# Table of estimated Vickers hardness and bulk modulus: crystals of space group Cm

The table below lists the estimated Vickers hardness and bulk modulus of 19 crystals of space group Cm, which I calculated with PET-OMat-S in UPET.

```
crystal        estimated Vickers hardness (GPa)  bulk modulus (GPa)
AlGa4InSb6                                  3.9               42.21
AlGaIn4As3P3                                4.7               57.29
GaIn2AsP2                                   4.8               57.49
AlGaSbAs                                    4.9               53.67
Ge3Sn                                       5.0               49.09
Ga3In2As3P2                                 5.3               58.72
Al3Ga3Sb2As4                                5.3               56.55
Ga5InAs5P                                   5.4               58.35
Al3GaSbAs2P                                 5.5               62.43
Al4InAs2P3                                  6.0               71.04
Al5As2P3                                    6.5               75.85
Al4Ga4As3P5                                 6.7               72.34
Al3GaB2As6                                  7.5               78.87
Si7Ge4Sn                                    7.5               71.60
Si8Ge2SnC                                   7.8               82.38
Al3Ga2In3P3N5                               8.2              105.86
Al3GaB2AsP5                                 8.8               94.16
Si9C                                        9.9               97.65
InB4P5                                     14.4              123.41
```

I get the highest bulk modulus for InB4P5, at 123.41 GPa, and the lowest bulk modulus for AlGa4InSb6, at 42.21 GPa. On the whole, the bulk modulus is higher where the estimated Vickers hardness is higher. Ge3Sn and AlGaIn4As3P3 go against this. Ge3Sn has the higher estimated Vickers hardness of the two, 5.0 GPa compared with 4.7 GPa, but its bulk modulus, 49.09 GPa, is lower than the 57.29 GPa of AlGaIn4As3P3. Taking only the 3 crystals that contain boron, I get a mean bulk modulus of 98.81 GPa, against 67.03 GPa for all other entries.